### Formation energy and volume per atom of crystals that contain silicon

For 8 crystals that contain silicon, the table gives the formation energy and volume per atom as calculated with MS-PBEl in VASP 6.6.1. The formula gives the mean atomic mass, so no calculation enters it.

| crystal | structure | formation energy (eV/atom) | volume per atom (Å³) | mean atomic mass (u) |
|---|---|---|---|---|
| AuSi4 | Ccce | 0.29 | 15.867 | 61.86 |
| MgCd7Si4 | P-43m | 0.22 | 21.928 | 76.96 |
| Hf3TaSiC | Aem2 | -0.39 | 15.841 | 126.09 |
| FeSi | CsCl type | -0.46 | 10.232 | 41.97 |
| Pd3Si2 | P-3m1 | -0.50 | 14.857 | 75.09 |
| Ir3Si2 | P-3m1 | -0.58 | 13.981 | 126.57 |
| Nb2Co2SiGe | P-4m2 | -0.59 | 14.825 | 67.40 |
| HfNi2Si2 | I4/mmm | -0.72 | 13.329 | 70.41 |

For formation energy, the values run between -0.72 eV/atom for HfNi2Si2 and 0.29 eV/atom for AuSi4. As a rule, where the formation energy is higher, the volume per atom is larger too. One departure is seen for FeSi, whose formation energy of -0.46 eV/atom is higher than the -0.59 eV/atom of Nb2Co2SiGe, while its volume per atom of 10.232 Å³ is smaller than the 14.825 Å³ of Nb2Co2SiGe.